Lattice parameter b, lattice parameter a and band gap for a set of crystals of space group P2_1

Calculations with LDA in VASP 6.6.1 were carried out for 16 crystals of space group P2_1, and the resulting lattice parameter b, lattice parameter a and band gap are tabulated below. The column of mean atomic masses was derived from the formulas, not from the calculations.

| crystal | b (Å) | a (Å) | mean atomic mass (u) | band gap (eV) |
|---|---|---|---|---|
| ZrNbO4 | 5.080 | 5.0274 | 41.4 | 0.0 |
| Mg2SiGeN4 | 5.037 | 5.3548 | 25.7 | 3.6 |
| SiGe | 6.763 | 5.7746 | 50.4 | 0.7 |
| GaFe2As | 4.540 | 4.5415 | 64.1 | 0.0 |
| Co2SiGe | 4.452 | 4.4503 | 54.6 | 0.0 |
| Ni2SiGe | 4.491 | 4.5460 | 54.5 | 0.0 |
| ZrHfO4 | 5.160 | 5.0633 | 55.6 | 3.7 |
| SiGeN2O | 4.961 | 5.3425 | 28.9 | 4.0 |
| NiRuSi2 | 4.580 | 4.5365 | 54.0 | 0.0 |
| Pd2SiGe | 4.673 | 4.9359 | 78.4 | 0.0 |
| TiSiN2O | 4.991 | 5.5570 | 24.0 | 2.5 |
| SiSn | 6.928 | 6.2488 | 73.4 | 0.0 |
| Cr2AlBi | 5.055 | 4.9210 | 85.0 | 0.0 |
| NiPdPt2Ge4 | 6.001 | 5.5807 | 105.7 | 0.0 |
| Pt2SiGe | 4.613 | 4.8921 | 122.7 | 0.0 |
| ZrHfTeSO2 | 5.770 | 5.7472 | 76.9 | 1.6 |

At one end of the range lies SiSn, whose lattice parameter b of 6.928 Å is the largest in the table. At the other end lies Co2SiGe, with 4.452 Å. A tendency can be seen in the table: where the lattice parameter b is larger, the lattice parameter a is usually larger too. The trend does not hold for ZrNbO4 and TiSiN2O: although ZrNbO4 has the larger lattice parameter b of the two (5.080 Å against 4.991 Å), its lattice parameter a of 5.0274 Å is smaller than the 5.5570 Å of TiSiN2O. Likewise, the tendency is not followed by Cr2AlBi and SiGeN2O. For Cr2AlBi, a lattice parameter b of 5.055 Å is found, against 4.961 Å for SiGeN2O, while the lattice parameter a of Cr2AlBi (4.9210 Å) is smaller than that of SiGeN2O (5.3425 Å). For Ni2SiGe 4.491 Å, Pd2SiGe 4.673 Å, Pt2SiGe 4.613 Å, the lattice parameter b does not change in one direction as the varied element moves down its group.